# Results for crystals of the CsCl type: volume per atom, Fermi velocity and maximum zone-centre phonon frequency without LO shift

This table holds calculated volume per atom, Fermi velocity and maximum zone-centre phonon frequency without LO shift for 19 crystals of the CsCl type. The calculations used r2SCAN and were run in VASP.

| crystal | volume per atom (Å³) | mean Fermi velocity (×10⁵ m/s) | max. phonon at Γ, no LO shift (cm⁻¹) |
|---|---|---|---|
| CdAu | 18.96 | 15.8 | 114.30 |
| MgTl | 23.96 | 14.5 | 149.67 |
| MgCd | 20.82 | 12.9 | 187.27 |
| AgSn | 22.09 | 12.8 | 73.86 |
| InAg | 20.68 | 12.5 | 97.59 |
| GaAg | 17.40 | 12.2 | 113.75 |
| AgPb | 23.69 | 11.8 | 71.12 |
| LuCd | 24.31 | 5.8 | 112.50 |
| AlRu | 13.29 | 5.8 | 326.15 |
| CsK | 98.05 | 4.8 | 53.67 |
| ThAs | 24.33 | 4.8 | 132.68 |
| GdCd | 26.57 | 4.7 | 111.15 |
| LaBe | 23.59 | 4.6 | 298.03 |
| LaIn | 31.00 | 4.2 | 98.70 |
| TiNi | 13.35 | 3.6 | 211.67 |
| TiRh | 14.82 | 3.6 | 191.62 |
| ThLa | 34.29 | 3.6 | 78.50 |
| VPt | 15.14 | 3.2 | 163.62 |
| TmHg | 25.09 | 1.1 | 85.88 |

In this set, CsK has the largest volume per atom and AlRu the smallest volume per atom, with values of 98.05 Å³ and 13.29 Å³. Where the maximum zone-centre phonon frequency without LO shift is higher, the volume per atom is mostly smaller. The tendency does not hold for ThAs and InAg. With 132.68 cm⁻¹ against 97.59 cm⁻¹, ThAs has the higher maximum zone-centre phonon frequency without LO shift, but its volume per atom, 24.33 Å³, is larger than that of InAg, 20.68 Å³.